The table lists the calculated minimum direct gap, volume per atom and formation energy of 7 crystals of space group Pbam, obtained with PBEsol in GPAW.

```
crystal  minimum direct gap (eV)  volume per atom (Å³)  formation energy (eV/atom)
Zn2SiO4                     2.31                 9.160                     −1.9341
Mg2SnO4                     2.92                11.143                     −2.3160
Ca2SnO4                     2.87                12.933                     −2.5796
Ta2O5                       2.92                17.369                     −2.7487
Ta2S5                       0.57                25.592                     −0.6597
Ta2Se5                      0.37                28.269                     −0.3572
Cs2HgS2                     2.27                36.119                     −0.9000
```

The crystals with a larger minimum direct gap mostly have a lower formation energy. One exception is Mg2SnO4, whose minimum direct gap (2.92 eV) is larger than that of Ca2SnO4 (2.87 eV) while its formation energy (−2.3160 eV/atom) is higher than that of Ca2SnO4 (−2.5796 eV/atom). The mean minimum direct gap is 2.75 eV for the 4 crystals that contain oxygen and 1.07 eV for the others. The minimum direct gap drops at each step along Ta2O5 2.92 eV, Ta2S5 0.57 eV, Ta2Se5 0.37 eV, in which one element moves down its group.